The table below lists the calculated birefringence, effective electron mass and electronic permittivity of 7 crystals of four elements. All values were obtained with r2SCAN+D3(BJ) in the unnamed plane-wave code.

| crystal | structure | birefringence, extraordinary less ordinary index | electron mass (mₑ) | electronic relative permittivity |
|---|---|---|---|---|
| SrCa3Nb2O9 | P-3m1 | -0.155 | 0.74 | 3.71 |
| Ca2AlAgS4 | I-42m | -0.074 | 0.30 | 4.28 |
| Mg2AlAgS4 | I-42m | -0.059 | 0.26 | 4.46 |
| Cd2SiGeN4 | I-4 | -0.048 | 0.23 | 5.64 |
| LaYAl2O6 | R32 | -0.032 | 1.16 | 4.17 |
| Zn2AlAgS4 | I-42m | -0.032 | 0.22 | 5.42 |
| K2MgZnF6 | Fm-3m | 0.000 | 0.53 | 2.13 |

Among these crystals, LaYAl2O6 has the largest effective electron mass at 1.16 mₑ, while Zn2AlAgS4 has the smallest at 0.22 mₑ. There is a broad tendency for the effective electron mass to be smaller in crystals whose electronic permittivity is higher. An exception is LaYAl2O6: its electronic permittivity is higher than that of K2MgZnF6 (4.17 against 2.13), yet its effective electron mass is larger (1.16 mₑ against 0.53 mₑ). Averaged over the 3 crystals that contain sulfur, the effective electron mass is 0.26 mₑ, compared with 0.67 mₑ for the remaining ones.